Using r2SCAN in VASP 6.6.1, we calculated the maximum atomic spin moments of 16 crystals of 5 elements, and the results are listed below. The geometries come from an earlier relaxation with PBEsol. For mean atomic mass, the formula is all that is needed, so this column is not a calculated property.

| crystal | structure | max. spin moment of an atom (μB) | mean atomic mass (u) |
|---|---|---|---|
| ZrHfWMoO8 | P2 | 2.3 | 56 |
| ZrHfTiMoO8 | P2 | 1.6 | 45 |
| Ba4TiRuSn2O12 | I4/mmm | 1.5 | 56 |
| MnIn2AgSe3S | Cm | 4.2 | 83 |
| NaLaTaFeO6 | F-43m | 4.1 | 49 |
| MnFeBiSbO6 | R3 | 3.7 | 54 |
| SrCaTiMnO6 | Pmmm | 2.7 | 33 |
| LaCeAu2Bi2Sb2 | Pmm2 | 0.9 | 167 |
| CsRbMnHgF6 | F-43m | 2.9 | 59 |
| Sr2MnInO5F | Pmmm | 2.9 | 44 |
| Sr2ScMnO5F | Pmmm | 2.8 | 37 |
| Al6Co2Ni2CuPt | Pmm2 | 1.0 | 55 |
| LiFeNi3AgO8 | R3m | 1.4 | 34 |
| MnAl5Co2NiPt | Pm | 1.9 | 56 |
| Ti2V2Mn2FeCo | P4mm | 1.2 | 53 |
| Ti4Ta2CrAlC4 | P-6m2 | 3.1 | 57 |

There is no obvious link between mean atomic mass and maximum atomic spin moment among these crystals. The table spans maximum atomic spin moment values from 0.9 μB for LaCeAu2Bi2Sb2 up to 4.2 μB for MnIn2AgSe3S.